# Electron affinity and band gap for sheets that contain germanium

For 11 sheets that contain germanium, the table shows electron affinity and band gap. These are results of r2SCAN+rVV10 calculations run in VASP 6.6.1.

```
crystal                               form  electron affinity (eV)  band gap (eV)
GeI2                              3 layers                   3.691           2.27
TiGeO3                        single layer                   4.120           1.92
GeSnBi4Te8                    single layer                   4.219           0.86
Ge2Sb2S5    turned 180°, S over a deeper S                   4.784           0.64
GeSe                              2 layers                   3.546           1.45
Ge2Sb2Se5                     single layer                   4.582           0.73
Sc2Ge2S5                          2 layers                   5.031           1.07
GeH                               3 layers                   3.608           1.41
GeS                               4 layers                   3.572           1.42
GeSn2Se6                      single layer                   5.407           0.79
GeO                           single layer                   3.241           2.73
```

- Of the crystals listed, GeO has the largest band gap (2.73 eV). The smallest belongs to Ge2Sb2S5 (0.64 eV).
- As a rule, though with exceptions, a crystal with a larger band gap here has a smaller electron affinity.
- GeI2 and GeSe are an exception. The band gap of GeI2, 2.27 eV, exceeds that of GeSe, 1.45 eV, yet the electron affinity of GeI2 is larger: 3.691 eV against 3.546 eV.